## Crystals that contain palladium: maximum zone-centre phonon frequency without LO shift and transverse speed of sound

Here are 14 crystals that contain palladium with their maximum zone-centre phonon frequency without LO shift and transverse speed of sound. These values come from PET-OMat-S calculations run in UPET.

| crystal | structure | max. phonon at Γ, no LO shift (cm⁻¹) | transverse speed of sound (km/s) |
|---|---|---|---|
| Pd5Pb3 | Pbam | 167.31 | 1.048 |
| Ag2PdSn | P3m1 | 184.74 | 1.258 |
| InAuPd2 | P3m1 | 195.27 | 1.414 |
| PdPt | P4/mmm | 200.01 | 1.658 |
| Pd7Sb | Fm-3m | 210.85 | 1.830 |
| Ni3PdPt4 | P4mm | 238.87 | 2.142 |
| Li2MgMnPd4 | R-3m | 374.14 | 2.162 |
| MnFePd2 | P4/mmm | 224.62 | 2.261 |
| Mg2Pd | P6_222 | 276.38 | 2.362 |
| TaNb2PdSi4 | Pm | 369.64 | 2.593 |
| Fe3CoNiPd | Cm | 263.46 | 2.594 |
| BePd | CsCl type | 361.18 | 2.682 |
| CoPdSi2 | P2_1 | 352.70 | 2.687 |
| Cr2CoPd | P4/mmm | 281.27 | 3.481 |

The highest transverse speed of sound in the table belongs to Cr2CoPd (3.481 km/s). The lowest belongs to Pd5Pb3 (1.048 km/s). On the whole, maximum zone-centre phonon frequency without LO shift and transverse speed of sound rise together here. Where the maximum zone-centre phonon frequency without LO shift is higher, the transverse speed of sound is usually higher as well. Li2MgMnPd4 and Fe3CoNiPd go against the trend. The maximum zone-centre phonon frequency without LO shift is higher for Li2MgMnPd4 (374.14 cm⁻¹ versus 263.46 cm⁻¹), but the transverse speed of sound of Li2MgMnPd4 (2.162 km/s) is lower than that of Fe3CoNiPd (2.594 km/s). We see the same kind of exception with TaNb2PdSi4 and Cr2CoPd. Although the maximum zone-centre phonon frequency without LO shift of TaNb2PdSi4 is higher (369.64 cm⁻¹ against 281.27 cm⁻¹), its transverse speed of sound is lower: 2.593 km/s for TaNb2PdSi4 versus 3.481 km/s for Cr2CoPd. The maximum zone-centre phonon frequency without LO shift hardly separates Mg2Pd (276.38 cm⁻¹) from Cr2CoPd (281.27 cm⁻¹), but the transverse speed of sound does: 2.362 km/s for the first and 3.481 km/s for the second.